Formation energy and volume per atom of crystals that contain selenium

The table below lists the formation energy and volume per atom of 14 crystals that contain selenium, calculated with PBEsol in VASP.

\begin{tabular}{lrr}
\hline
crystal & formation energy (eV/atom) & volume per atom (Å³) \\
\hline
Li3TaTe2Se2 (F-43m) & -0.7808 & 32.3 \\
Rb2SeBr6 (Fm-3m) & -1.0922 & 31.8 \\
MgZnCd2Se4 (I-4) & -0.7442 & 26.1 \\
SrTaSe2 (P-6m2) & -0.7134 & 25.6 \\
Cd2SnPb2Se5 (R3m) & -0.4868 & 25.5 \\
ZnCdSe2 (P3m1) & -0.5850 & 25.2 \\
ZrTiSe4 (Cmmm) & -1.0815 & 23.9 \\
Zn3Hg3SeS5 (P3m1) & -0.4451 & 22.8 \\
Zn4HgSe2S3 (Cm) & -0.6062 & 21.6 \\
Pd4Sb4TeSe3 (R3) & -0.4261 & 21.6 \\
Ge8Se5S3 (C2/m) & -0.2600 & 20.6 \\
Cu6TeSeS4 (P3m1) & -0.1574 & 18.3 \\
Zn4Se3S (Pm-3m) & -0.4248 & 17.8 \\
PtSe (rock salt) & -0.0391 & 17.7 \\
\hline
\end{tabular}

- The highest formation energy in the table is found for PtSe (-0.0391 eV/atom), and the lowest formation energy for Rb2SeBr6 (-1.0922 eV/atom).
- A higher formation energy mostly goes together with a smaller volume per atom in this table.
- An exception is found for SrTaSe2 and ZrTiSe4: SrTaSe2 has the higher formation energy of the two (-0.7134 eV/atom against -1.0815 eV/atom), yet its volume per atom is larger (25.6 Å³ against 23.9 Å³).
- A further exception is found for Cd2SnPb2Se5 and Zn4HgSe2S3: Cd2SnPb2Se5 has the higher formation energy of the two (-0.4868 eV/atom against -0.6062 eV/atom), yet its volume per atom is larger (25.5 Å³ against 21.6 Å³).
- The volume per atom of Rb2SeBr6 (31.8 Å³) and that of ZrTiSe4 (23.9 Å³) differ clearly, even though their formation energy is almost the same (-1.0922 eV/atom and -1.0815 eV/atom).
- When only the 5 crystals that contain sulfur are considered, the mean formation energy is -0.3787 eV/atom. The rest average -0.6610 eV/atom.

Not all of these crystals are necessarily accessible in practice. Such calculations cannot show this, and some of the structures are hypothetical.